Maximum atomic spin moments calculated for crystals that contain oxygen

VASP 6.6.1 calculations at the LAK level were carried out for 13 crystals that contain oxygen, and the resulting maximum atomic spin moments are tabulated below. All crystal structures had first been relaxed with PBE before the values were calculated. The column of mean atomic masses is taken from the formulas and does not stem from the calculations.

```
crystal,max. spin moment of an atom (μB),mean atomic mass (u)
Na4RuO4 (I4/m),1.31,29
La2AlFeO6 (P4/mmm),2.24,46
YFeBiO (P4/nmm),3.07,92
TiTaO4 (Pmn2_1),0.48,49
MnCO3 (R-3c),4.58,23
AlFeBi2O6 (R3),4.13,60
NiWO4 (P2/c),1.70,51
ZrTi2NbO8 (C222),0.33,34
VMn2BiO7 (Cm),3.75,44
Ti2NbVO8 (Immm),1.72,31
AlFeBiAsO6 (R3),4.18,46
KTiSeO (Pmm2),0.86,45
CaNdTaZnO6 (F-43m),2.95,53
```

Within this set of crystals, the maximum atomic spin moment shows no evident dependence on the mean atomic mass. The largest maximum atomic spin moment in the table is found for MnCO3 (4.58 μB), the smallest for ZrTi2NbO8 (0.33 μB). Averaged over the 4 crystals that contain titanium, the maximum atomic spin moment is 0.85 μB. For the other crystals the average is 3.10 μB.

Some of these crystals exist only on paper, and calculations of this kind do not show whether all of them can be made.